Progress table: formation energy, lattice parameter c and mean nearest-neighbour distance of crystals of space group P-62m that contain iridium

This report covers 8 crystals of space group P-62m that contain iridium. For each of them I calculated the formation energy, lattice parameter c and mean nearest-neighbour distance with PBEsol in the unnamed plane-wave code, and the table gives the values.

```
crystal      formation energy (eV/atom)  c (Å)  mean nearest-neighbour distance (Å)
ThIrPb                           -0.621  4.101                                 2.93
ThInIr                           -0.751  4.030                                 2.88
ThAlIr                           -0.926  4.146                                 2.79
ThGaIr                           -0.901  4.075                                 2.78
ThZnIr                           -0.699  3.967                                 2.77
Zr3Al3PdIr2                      -0.891  3.438                                 2.66
ScIrAs                           -1.008  3.994                                 2.58
Al2Ir                            -0.755  2.968                                 2.57
```

The lattice parameter c ranges from 2.968 Å for Al2Ir to 4.146 Å for ThAlIr. Broadly, a crystal with a larger mean nearest-neighbour distance also has a larger lattice parameter c in these results. The trend does not hold for ThIrPb and ThAlIr. Although the mean nearest-neighbour distance of ThIrPb is larger (2.93 Å compared with 2.79 Å), its lattice parameter c of 4.101 Å is smaller than the 4.146 Å of ThAlIr. Although ScIrAs (2.58 Å) and Al2Ir (2.57 Å) are nearly equal in mean nearest-neighbour distance, they differ clearly in lattice parameter c, with 3.994 Å and 2.968 Å respectively. The mean lattice parameter c differs between the two groups, at 4.064 Å for the 5 crystals that contain thorium and 3.467 Å for all others.